Below are the change in volume per atom and maximum gap near the Fermi level of 17 point defects in crystals that contain phosphorus, obtained from PBEsol calculations in VASP 6.6.1.

| crystal | crystal structure | defect | change in volume (%) | max. gap near the Fermi level (eV) |
|---|---|---|---|---|
| Al2AsP | Cm | 5.56% Cd | 0.932 | 1.130 |
| AlIn4P5 | I-4 | Te-doped, cell of 30 atoms | 2.987 | 0.927 |
| InP | zinc blende | Sn-doped, cell of 32 atoms | 0.973 | 0.430 |
| AlInP2 | I-42d | Zn-doped, cell of 32 atoms | -1.524 | 1.593 |
| Al2GaInP4 | P3m1 | 6.25% Si | 0.694 | 0.952 |
| Al4SbP3 | P-43m | Si-doped, cell of 32 atoms | -1.504 | 0.491 |
| Al5As4P | I-4m2 | Be-doped, cell of 50 atoms | -1.093 | 1.247 |
| GaInP2 | R3m | Sn-doped, cell of 28 atoms | 0.754 | 0.687 |
| Li3PO4 | P-43n | Pb-doped, cell of 32 atoms | 9.752 | 3.211 |
| GaCuPCl | I2_12_12_1 | 12.5% Zn | 1.130 | 0.542 |
| RbSn2P3O12 | R-3 | Bi-doped, cell of 36 atoms | 2.511 | 2.480 |
| BPO4 | I-4 | Si-doped, cell of 48 atoms | 4.372 | 6.541 |
| GaP | zinc blende | 6.25% Ge | 0.767 | 1.264 |
| Li4Zn4As3P | P-43m | Al-doped, cell of 24 atoms | 1.108 | 0.855 |
| AlGa2InSb3P | Pm | Ge-doped, cell of 32 atoms | 0.621 | 0.219 |
| AlP | zinc blende | 12.5% Br | 3.697 | 0.584 |
| Ga4As3P | R3m | 8.33% Te | 2.781 | 0.559 |

The change in volume per atom ranges from -1.524 % for Zn-doped AlInP2 to 9.752 % for Pb-doped Li3PO4. No consistent trend links the change in volume per atom to the maximum gap near the Fermi level here. A mean change in volume per atom of 5.545 % is found for the 3 crystals that contain oxygen, compared with 0.880 % for all others.